# Films with (11-20) faces: minimum direct gap and ionisation energy

For 6 films with (11-20) faces, the table reports the minimum direct gap and ionisation energy, computed at the BLYP level in SIESTA 5.4.2. Structural relaxation was carried out separately, with r2SCAN, before the properties were computed.

```
crystal             crystal structure   film  minimum direct gap (eV)  ionisation energy (eV)
NaNbO3(11-20)                     R3c  8.2 Å                    2.919                   6.786
NaYS2(11-20)                     R-3m  4.0 Å                    3.126                   5.150
GaAlAs2(11-20)                    R3m  4.0 Å                    2.081                   5.094
Si6GeC(11-20)                     R3m  3.7 Å                    0.886                   4.477
SnPb4Te3S2(11-20)                R-3m  8.8 Å                    1.206                   4.248
AlGa2In2Sb5(11-20)                R3m  9.0 Å                    0.953                   4.232
```

A higher ionisation energy goes, for most of the crystals, with a larger minimum direct gap. The tendency does not hold for NaNbO3(11-20) and NaYS2(11-20). Although the ionisation energy of NaNbO3(11-20) is higher (6.786 eV compared with 5.150 eV), its minimum direct gap, 2.919 eV, is smaller than that of NaYS2(11-20), 3.126 eV. A similar ionisation energy does not imply a similar minimum direct gap: NaYS2(11-20) (5.150 eV, 3.126 eV) and GaAlAs2(11-20) (5.094 eV, 2.081 eV) are an example.